Calculated band gap, ionisation energy and electron affinity of films with (001) faces that contain germanium

This section records the band gap, ionisation energy and electron affinity calculated for 6 films with (001) faces that contain germanium. All values came from LDA calculations carried out in SIESTA. Before these calculations, the structures had been relaxed using PBEsol.

```
crystal          crystal structure              film  band gap (eV)  ionisation energy (eV)  electron affinity (eV)
SiGe(001)                     Pmma  22.2 Å, H-capped           0.66                    4.57                    3.91
SiGeO4(001)                P-42_1m            11.2 Å           0.85                    6.55                    5.70
MgGeO3(001)                   C2/m            12.5 Å           2.35                    6.60                    4.25
Al2Ga2GeO8(001)               C2/m            15.2 Å           1.33                    7.02                    5.69
HfGeO4(001)                 I4_1/a             7.8 Å           3.61                    7.75                    4.14
TiGeO4(001)                 I4_1/a             7.7 Å           2.89                    7.77                    4.88
```

The largest band gap in the table was that of HfGeO4(001) (3.61 eV), and the smallest was that of SiGe(001) (0.66 eV). On the whole, where the ionisation energy was higher, the band gap was larger too. This tendency did not hold for Al2Ga2GeO8(001) and MgGeO3(001). Although Al2Ga2GeO8(001) had the higher ionisation energy (7.02 eV against 6.60 eV), its band gap of 1.33 eV was smaller than the 2.35 eV of MgGeO3(001). The band gap of SiGeO4(001) was 0.85 eV and that of MgGeO3(001) was 2.35 eV, a clear difference, while their ionisation energy was nearly equal at 6.55 eV and 6.60 eV.